**Band gap and maximum atomic spin moment of crystals that contain oxygen**

Each row of the table is one of 6 crystals that contain oxygen. The columns give the band gap and maximum atomic spin moment from r2SCAN+D3(BJ)-ATM calculations. The unnamed code was used for all of them.

```
crystal          band gap (eV)  max. spin moment of an atom (μB)
Mg4VO5 (I4/m)              1.6                              2.35
MoO2 (fluorite)            1.3                              1.45
VPO4 (Cmcm)                0.6                              1.52
RuWO4 (P-6m2)              0.0                              1.05
VO2 (rutile)               0.0                              0.89
Ir3WO8 (Immm)              0.0                              0.36
```

The band gap and the maximum atomic spin moment tend to go together. A larger band gap mostly comes with a larger maximum atomic spin moment. One exception is MoO2 against VPO4. MoO2 has the larger band gap (1.3 eV against 0.6 eV). Yet its maximum atomic spin moment is smaller: 1.45 μB against 1.52 μB.